# Table of Poisson's ratio and band gap for crystals of space group I-42d

The table lists the Poisson's ratio and band gap of 14 crystals of space group I-42d, calculated with PBE in VASP.

| crystal | Poisson's ratio | band gap (eV) |
|---|---|---|
| SiSe2 | 0.2041 | 2.428 |
| BeGeAs2 | 0.2014 | 0.624 |
| LiInS2 | 0.3020 | 2.167 |
| MgHfAs2 | 0.3922 | 1.212 |
| SiS2 | 0.1958 | 3.293 |
| LiInTe2 | 0.3032 | 1.386 |
| ZnCdSe2 | 0.3242 | 0.746 |
| MgCl2 | 0.2332 | 5.324 |
| ZnCdTe2 | 0.3090 | 0.781 |
| MgSnN2 | 0.2874 | 0.975 |
| SiSnC2 | 0.1949 | 1.312 |
| SnSe2 | 0.2477 | 1.304 |
| LiBS2 | 0.2654 | 2.508 |
| CoCl2 | 0.2316 | 0.337 |

The highest Poisson's ratio in the table belongs to MgHfAs2 (0.3922), the lowest to SiSnC2 (0.1949). Across the table, knowing the band gap of a crystal says little about its Poisson's ratio. The mean Poisson's ratio is 0.1983 among the 3 crystals that contain silicon and 0.2816 among the others.